The table below lists the minimum direct gap and density of 12 crystals of space group R3m, calculated with PBE in VASP 6.6.1.

| crystal | minimum direct gap (eV) | density (g/cm³) |
|---|---|---|
| Mg2Cd3O5 | 0.17 | 5.135 |
| Al2BiSb | 0.19 | 5.019 |
| MgZn3SnO6 | 0.19 | 5.335 |
| Ga7As6P | 0.29 | 4.928 |
| CdSn4Te4S | 0.44 | 6.185 |
| MgSnSeS | 0.68 | 4.556 |
| AlIn3P4 | 0.88 | 4.122 |
| MgZn6Se7 | 1.23 | 4.780 |
| Zn3Be2SeS4 | 1.97 | 3.781 |
| Si2GeSnO8 | 3.00 | 2.484 |
| MgS | 3.38 | 2.030 |
| Sr2IBrCl2 | 4.24 | 3.517 |

The minimum direct gap ranges from 0.17 eV for Mg2Cd3O5 to 4.24 eV for Sr2IBrCl2. The table shows a tendency for the density to be lower in crystals whose minimum direct gap is larger. The trend does not hold for CdSn4Te4S and Al2BiSb. Although the minimum direct gap of CdSn4Te4S is larger, at 0.44 eV compared with 0.19 eV, its density is higher: 6.185 g/cm³ against 5.019 g/cm³.